Crystals of two elements: minimum direct gaps

Listed here are 18 crystals of two elements with their minimum direct gaps, calculated at the HSE06@PBE level using GPAW 26.7.0. The structures used here had previously been relaxed with PBE+D3(BJ). The mean atomic mass is fixed by the formula of each crystal and is therefore not a calculated result.

| crystal | structure | minimum direct gap (eV) | mean atomic mass (u) |
|---|---|---|---|
| BiI3 | C2/m | 2.94 | 147.42 |
| In2Te5 | Cmc2_1 | 1.28 | 123.95 |
| HgO | Pnma | 2.68 | 108.29 |
| SnBr4 | I4/mmm | 1.48 | 87.67 |
| TeSe5 | C2 | 0.65 | 87.08 |
| BiCl3 | C2/m | 4.08 | 78.83 |
| ZnSe | wurtzite | 2.37 | 72.18 |
| BaCl2 | P-62m | 5.85 | 69.41 |
| SnS2 | P6_3mc | 2.19 | 60.94 |
| SbCl3 | R-3 | 4.37 | 57.03 |
| CdF2 | P-3m1 | 4.63 | 50.14 |
| TaF5 | I4/m | 7.59 | 45.99 |
| SnF4 | I4/mmm | 5.56 | 38.94 |
| ZrF4 | Ccce | 8.31 | 33.44 |
| SiS2 | Ibam | 4.13 | 30.74 |
| MgF2 | R-3m | 8.94 | 20.77 |
| H2O | C222_1 | 7.33 | 6.00 |
| H2O | Cmc2_1 | 7.56 | 6.00 |

The table shows a general trend of lower mean atomic masses in crystals with larger minimum direct gaps. The tendency does not hold for BiI3 and TeSe5. The minimum direct gap is 2.94 eV for BiI3 and 0.65 eV for TeSe5, so it is larger for BiI3, whereas the mean atomic mass of BiI3 (147.42 u) is higher than that of TeSe5 (87.08 u).